**How crystals of space group Cm compare: Debye temperature, longitudinal speed of sound and shear modulus**

This table covers 14 crystals of space group Cm. Its columns show the Debye temperature, longitudinal speed of sound and shear modulus. Each value is the result of a calculation with PBEsol, done in VASP.

<table>
<tr><th>crystal</th><th>elastic Debye temperature (K)</th><th>longitudinal speed of sound (km/s)</th><th>shear modulus (GPa)</th></tr>
<tr><td>Cd3HgTe2SeS</td><td>163</td><td>3.28</td><td>14</td></tr>
<tr><td>HfPt2TeSe5</td><td>170</td><td>2.56</td><td>19</td></tr>
<tr><td>ZnGaAgSe3</td><td>229</td><td>4.01</td><td>22</td></tr>
<tr><td>AlGa2Cd3As3Se3</td><td>255</td><td>4.25</td><td>27</td></tr>
<tr><td>TaNbO5</td><td>286</td><td>4.49</td><td>24</td></tr>
<tr><td>AlGaInAs3</td><td>306</td><td>4.78</td><td>36</td></tr>
<tr><td>Mg2Zn3CdO6</td><td>387</td><td>5.92</td><td>36</td></tr>
<tr><td>Al6As5P</td><td>399</td><td>6.07</td><td>40</td></tr>
<tr><td>Al2GaAsP2</td><td>437</td><td>6.44</td><td>45</td></tr>
<tr><td>Al3Ga2AsP4</td><td>451</td><td>6.59</td><td>47</td></tr>
<tr><td>Mg2SiSnO6</td><td>484</td><td>6.13</td><td>45</td></tr>
<tr><td>YScIn2N4</td><td>554</td><td>6.82</td><td>105</td></tr>
<tr><td>Be6TeS5</td><td>585</td><td>7.38</td><td>60</td></tr>
<tr><td>NbAl2SbO8</td><td>592</td><td>7.79</td><td>76</td></tr>
</table>

- Crystals with a higher Debye temperature mostly have a higher longitudinal speed of sound as well. The rule is not strict, though.
- Not every crystal fits. HfPt2TeSe5 has a higher Debye temperature than Cd3HgTe2SeS, 170 K against 163 K. Yet its longitudinal speed of sound is lower, 2.56 km/s against 3.28 km/s.
- NbAl2SbO8 has the highest longitudinal speed of sound in the table, at 7.79 km/s. HfPt2TeSe5 has the lowest, at 2.56 km/s.